# Bulk modulus and formation energy of crystals that contain lutetium

Here we have 14 crystals that contain lutetium, and for each one the bulk modulus and formation energy were calculated with PET-OMat-S, using UPET.

```
crystal	structure	bulk modulus (GPa)	formation energy (eV/atom)
LuNbC2	R-3m	208.0	-0.554
RbKLu2S4	C2/m	44.7	-1.861
SmLuTe2	R-3m	61.1	-1.257
LuPtSn2	P4/mmm	97.3	-0.603
LaLu3S4	Pm-3m	96.7	-1.868
LuZrPt4	F-43m	184.6	-0.952
Lu3PdPt2Bi3	Imm2	88.3	-0.937
Lu6AlGaC2	P4/mmm	86.4	-0.538
LuZrHf2	Pmm2	83.4	0.045
LuMnIn2Ni4	R-3m	112.8	-0.240
CsLuScAsC	P4_2mc	26.6	-0.416
LuIn2Pt	P4/mmm	86.6	-0.557
LuYZn17	R3m	78.6	-0.225
La3LuS4	Pm-3m	80.1	-2.031
```

LuZrHf2 comes out with the highest formation energy in the table, 0.045 eV/atom, while La3LuS4 has the lowest, -2.031 eV/atom. If you try to line up the formation energies against the bulk moduli, no clear pattern comes out for these crystals. The 3 crystals that contain sulfur have a mean formation energy of -1.920 eV/atom, while the others average -0.567 eV/atom.